Results for nitrogen interstitials: defect formation energy and maximum shift of a host atom

Using UPET 0.3.1 with PET-OMat-S, we obtained the defect formation energy and maximum shift of a host atom of 10 nitrogen interstitials, listed in the table below.

```
crystal     crystal structure                                                                   defect  defect formation energy (eV)  max. shift of a host atom (Å)
HC2N3                  Cmc2_1                                         N interstitial, cell of 49 atoms                           6.7                          0.862
AlN                  wurtzite                                         N interstitial, cell of 49 atoms                           7.4                          0.676
FeNiB2                   C2/m                                         N interstitial, cell of 25 atoms                           3.9                          0.317
W2B                    I4/mcm  N interstitial, −2% biaxial strain in the (001) plane, cell of 25 atoms                           2.4                          0.288
PtTe                     R-3m                                         N interstitial, cell of 29 atoms                           2.8                          0.244
Ti2Ta3NbC6                 Pm                                         N interstitial, cell of 25 atoms                           3.9                          0.204
Pt                        fcc                                         N interstitial, cell of 28 atoms                           1.9                          0.183
HfH2                   I4/mmm                                         N interstitial, cell of 25 atoms                          −0.8                          0.141
Ag                        fcc                                         N interstitial, cell of 28 atoms                           3.0                          0.126
Ru                        fcc                                         N interstitial, cell of 28 atoms                           0.5                          0.105
```

At the top of the maximum shift of a host atom range stands the N interstitial in HC2N3 with 0.862 Å. At the bottom stands the N interstitial in Ru with 0.105 Å. The defect formation energy and the maximum shift of a host atom tend to move together. Where the defect formation energy is higher, the maximum shift of a host atom is mostly larger too. Compare the N interstitial in Ti2Ta3NbC6 and the N interstitial in W2B: the defect formation energy is 3.9 eV for the N interstitial in Ti2Ta3NbC6 and 2.4 eV for the N interstitial in W2B, while the maximum shift of a host atom is 0.204 Å and 0.288 Å. Against the tendency, the maximum shift of a host atom of the N interstitial in Ti2Ta3NbC6 is smaller. Another exception appears for the N interstitial in Ag and the N interstitial in Pt. The defect formation energy of the N interstitial in Ag is higher (3.0 eV against 1.9 eV), while its maximum shift of a host atom of 0.126 Å is smaller than the 0.183 Å of the N interstitial in Pt. Each defect is neutral, and its energy assumes atoms are exchanged with the pure elements.